Table contents: volume per atom, longitudinal speed of sound and transverse speed of sound of 15 crystals that contain bismuth, from MACE-MPA-0 calculations performed with MACE.

| crystal | volume per atom (Å³) | longitudinal speed of sound (km/s) | transverse speed of sound (km/s) |
|---|---|---|---|
| InCu2Au2Bi (I4mm) | 19.7 | 2.908 | 1.3 |
| LiPb2BiO6 (R3) | 14.4 | 3.872 | 2.1 |
| MgZrBi2 (R-3m) | 27.5 | 3.102 | 1.6 |
| Be2GeSnBi4 (I-4) | 29.6 | 2.845 | 1.3 |
| Al2GaBiO6 (R3) | 10.5 | 6.307 | 3.4 |
| AgAuBi2 (Immm) | 26.4 | 2.443 | 1.0 |
| BiSb6As (R3m) | 31.9 | 2.745 | 1.4 |
| CeAuBiSb (Pmm2) | 26.1 | 3.079 | 1.7 |
| YGa2BiO6 (R3) | 12.2 | 5.201 | 2.8 |
| Ni3SnBi (P-6m2) | 16.8 | 4.051 | 2.1 |
| Ge2BiSb3Te8 (Pm) | 30.9 | 2.780 | 1.2 |
| Al3B3Bi2SbAs3 (Cm) | 21.8 | 4.413 | 2.3 |
| NaZr2BiO6 (C2/m) | 17.8 | 4.476 | 2.5 |
| GaInBiP (P3m1) | 30.1 | 3.068 | 1.4 |
| NaBi2 (cubic Laves) | 34.1 | 2.368 | 1.0 |

The data show a general trend of longitudinal speed of sound rising with transverse speed of sound. Compared with InCu2Au2Bi, BiSb6As has a higher transverse speed of sound (1.4 km/s against 1.3 km/s), while its longitudinal speed of sound is lower (2.745 km/s against 2.908 km/s). The 4 crystals that contain oxygen have a mean transverse speed of sound of 2.7 km/s, against 1.5 km/s for the remainder.